**Table of volume per atom, density and formation energy for crystals of space group P3m1 that contain antimony**

Each row is one of 10 crystals of space group P3m1 that contain antimony. The columns hold the volume per atom, density and formation energy. We calculated them in SIESTA 5.4.2 with PW91.

| crystal | volume per atom (Å³) | density (g/cm³) | formation energy (eV/atom) |
|---|---|---|---|
| Al2InSb2As | 30.17 | 4.470 | -0.225 |
| AlGaInSb3 | 32.56 | 4.903 | -0.158 |
| In6SbAs2P3 | 29.48 | 4.944 | -0.206 |
| Cu2AgSb | 17.54 | 8.442 | 0.194 |
| Ga6SbAs2P3 | 23.72 | 4.567 | -0.307 |
| GaIn2Sb2P | 31.34 | 5.067 | -0.149 |
| InBSbAs | 24.17 | 5.536 | 0.207 |
| Al6SbAs2P3 | 23.51 | 3.098 | -0.511 |
| AlInSbAs | 30.16 | 4.660 | -0.259 |
| ScGaSb2 | 33.28 | 4.468 | -0.287 |

Of all crystals here, ScGaSb2 has the largest volume per atom: 33.28 Å³. Cu2AgSb has the smallest volume per atom: 17.54 Å³. Knowing the volume per atom of a crystal in this table does not tell you much about its density. Remember how density is built. It is mean atomic mass (u) divided by volume per atom (Å³), times 1.6605 to convert to g/cm³. The 6 crystals that contain indium have a mean volume per atom of 29.65 Å³. For the others the mean is 24.51 Å³. Look at Al6SbAs2P3 23.51 Å³, Ga6SbAs2P3 23.72 Å³, In6SbAs2P3 29.48 Å³. One element goes down the group, and the volume per atom grows step by step.